For each of 6 crystals of space group C222 that contain iridium the table gives maximum zone-centre phonon frequency without LO shift, lattice parameter a, lattice parameter b and density from MACE-MPA-0 calculations run in MACE 0.3.16.

| crystal | max. phonon at Γ, no LO shift (cm⁻¹) | a (Å) | b (Å) | density (g/cm³) |
|---|---|---|---|---|
| Hf2CoIr3Si4 | 509 | 5.5580 | 9.7428 | 12.2 |
| Al8Cu2PtIr | 332 | 5.1040 | 8.5319 | 6.5 |
| Al8NiRhIr2 | 358 | 5.4581 | 8.3697 | 6.6 |
| Al8CuPtIr2 | 326 | 5.3071 | 8.4261 | 7.6 |
| Al8NiAgIr2 | 335 | 5.2845 | 8.4649 | 6.7 |
| Al8CoNiIr2 | 357 | 5.2685 | 8.3108 | 6.5 |

- The largest lattice parameter a belongs to Hf2CoIr3Si4, at 5.5580 Å, and the smallest lattice parameter a to Al8Cu2PtIr, at 5.1040 Å.
- In this table, a larger lattice parameter a usually comes with a higher density.
- An exception: Al8NiRhIr2 has a larger lattice parameter a than Al8CuPtIr2 (5.4581 Å against 5.3071 Å), yet its density is lower (6.6 g/cm³ against 7.6 g/cm³).